**Band gaps of crystals of space group R3m**

Using r2SCAN in the unnamed code, we computed the band gaps of 6 crystals of space group R3m. The table summarizes what came out. The mean atomic mass is listed for reference only. It is taken from the formula and was not calculated.

```
crystal,band gap (eV),mean atomic mass (u)
C,4.19,12
Zn2SeS,2.04,60
GaN,1.17,42
InGaP2,1.09,62
InSe,0.81,97
InGaAs2,0.12,84
```

The largest band gap in the table belongs to C, and the smallest band gap belongs to InGaAs2. The table shows an inverse tendency between band gap and mean atomic mass. A larger band gap mostly comes with a lower mean atomic mass.

Zn2SeS and GaN go against this tendency. The band gap of Zn2SeS (2.04 eV) is larger than that of GaN (1.17 eV), yet its mean atomic mass (60 u) is higher than the mean atomic mass of GaN (42 u). Group the rows into the 3 crystals that contain indium and the rest. The first group has a mean band gap of 0.67 eV, the second a mean of 2.47 eV.